**Calculated density, lattice parameter a and formation energy for crystals of space group P-6 that contain antimony**

I ran PBE calculations in VASP 6.6.1 on 6 crystals of space group P-6 that contain antimony, and the table below collects their density, lattice parameter a and formation energy. I took the mean atomic mass from the formula, not from the calculations.

```
crystal,mean atomic mass (u),density (g/cm³),a (Å),formation energy (eV/atom)
Ti6AlBSb,49.6,5.1,7.06,-0.45
Mn6AlBSb,54.4,7.2,6.59,-0.04
Ti6GaBSb,54.4,5.6,7.00,-0.50
Ca3Ag3SbP2,69.7,5.3,7.26,-0.72
Fe3Pt3Sb2As,119.0,12.0,7.56,0.09
Hf6AlBSb,136.7,11.7,7.53,-0.44
```

Crystals with a higher mean atomic mass mostly have a larger lattice parameter a as well, though not in every case. Mn6AlBSb and Ti6AlBSb do not fit the tendency. With 54.4 u against 49.6 u, Mn6AlBSb has the higher mean atomic mass, while its lattice parameter a of 6.59 Å is smaller than the 7.06 Å of Ti6AlBSb.